## Crystals that contain sulfur compared by band gaps

Listed below are 14 crystals that contain sulfur together with their band gaps, as calculated in VASP 6.6.1 at the r2SCAN level. The geometries used here come from an earlier relaxation with PBE. Bear in mind that the mean atomic mass is a property of the formula alone and not an output of the calculations.

| crystal | band gap (eV) | mean atomic mass (u) |
|---|---|---|
| Cd2HgSeS2 (P3m1) | 0.334 | 95 |
| ZnAg2PbS4 (I-42m) | 0.000 | 77 |
| CsLuS2O8 (C2/m) | 6.218 | 42 |
| SnPS3 (P2_1/c) | 2.000 | 49 |
| Ta2S5 (I4/mmm) | 0.000 | 75 |
| CdS (R3m) | 1.516 | 72 |
| ZnS (P6_3mc) | 2.612 | 49 |
| ZrSn3S8 (R-3m) | 0.954 | 59 |
| AgReS4 (Fd-3m) | 1.436 | 70 |
| SrCuSO (Pmmm) | 0.000 | 50 |
| CaTiSO2 (P3m1) | 1.615 | 30 |
| Mg3SnPb2Se3S3 (Cm) | 0.951 | 78 |
| K2Sn2CS (P3m1) | 0.000 | 60 |
| Au3Bi2PS6 (P-3m1) | 0.000 | 103 |

As a general trend, a crystal with a higher mean atomic mass tends to have a smaller band gap. The trend does not hold for CdS and SrCuSO. Although the mean atomic mass of CdS is higher (72 u against 50 u), its band gap of 1.516 eV is larger than the 0.000 eV of SrCuSO. Averaged over the 3 crystals that contain oxygen, the band gap is 2.611 eV. For the remaining crystals it is 0.891 eV.